## How crystals of two elements compare in mean nearest-neighbour distances

For 8 crystals of two elements, we calculate the mean nearest-neighbour distances with r2SCAN50, running the calculations in VASP 6.6.1, and collect the results in the table below. We take the mean atomic mass straight from each formula rather than from the calculations.

```
crystal,mean nearest-neighbour distance (Å),mean atomic mass (u)
Si3Ge (R3m),2.3448,39.2
BeTe (zinc blende),2.4268,68.3
HgTe (zinc blende),2.7996,164.1
CaTe (zinc blende),3.0679,83.8
BN (zinc blende),1.5481,12.4
CdTe (zinc blende),2.8137,120.0
Si3Sn (R3m),2.3942,50.7
ZnTe (zinc blende),2.6360,96.5
```

The mean nearest-neighbour distance ranges from 1.5481 Å for BN up to 3.0679 Å for CaTe. Where the mean nearest-neighbour distance is larger, the mean atomic mass tends to be higher too.

With a mean nearest-neighbour distance of 3.0679 Å, CaTe outranks HgTe at 2.7996 Å. Its mean atomic mass, however, comes out lower: 83.8 u for CaTe against 164.1 u for HgTe. The series ZnTe 2.6360 Å, CdTe 2.8137 Å, HgTe 2.7996 Å shows no steady trend in the mean nearest-neighbour distance down the group.